For 6 films with (11-20) faces, the table gives the surface energy, mean nearest-neighbour distance, electron affinity and ionisation energy that PBE+D3(BJ) calculations in SIESTA 5.4.2 yield.

```
crystal          crystal structure   film  surface energy (J/m²)  mean nearest-neighbour distance (Å)  electron affinity (eV)  ionisation energy (eV)
CdSe(11-20)               wurtzite  8.6 Å                   0.43                                 2.64                    4.23                     5.9
HgCdTe2(11-20)                 R3m  9.2 Å                   0.38                                 2.80                    3.84                     5.0
In2AsP(11-20)                  R3m  8.6 Å                   0.73                                 2.59                    3.80                     4.9
AlGaSbAs(11-20)               P3m1  8.4 Å                   0.65                                 2.52                    3.71                     4.9
Li3As(11-20)                P6/mmm  6.8 Å                   0.81                                 2.40                    3.20                     3.7
Ba2SO(11-20)                  R-3m  6.2 Å                   0.95                                 2.72                    1.24                     2.8
```

The electron affinity ranges from 1.24 eV for Ba2SO(11-20) to 4.23 eV for CdSe(11-20). In most cases, a crystal with a larger electron affinity also shows a higher ionisation energy.